The table lists the calculated surface energy and electron affinity of 6 films with (110) faces. All values were obtained with vdW-DF-C09 in SIESTA 5.4.2.

| crystal | crystal structure | film | surface energy (J/m²) | electron affinity (eV) |
|---|---|---|---|---|
| KH(110) | rock salt | 11.9 Å | 0.444 | 0.41 |
| MgZnO2(110) | P4/mmm | 4.3 Å | 1.234 | 3.19 |
| CdTe(110) | zinc blende | 7.0 Å | 0.431 | 3.56 |
| GaAs(110) | zinc blende | 4.0 Å | 0.677 | 3.58 |
| InSb(110) | zinc blende | 6.9 Å | 0.562 | 4.26 |
| GaAgSe2(110) | I-42d | 8.4 Å | 0.458 | 4.38 |

Of the crystals listed, MgZnO2(110) has the highest surface energy (1.234 J/m²) and CdTe(110) the lowest surface energy (0.431 J/m²). The electron affinity does not follow the surface energy in any clear way for these crystals.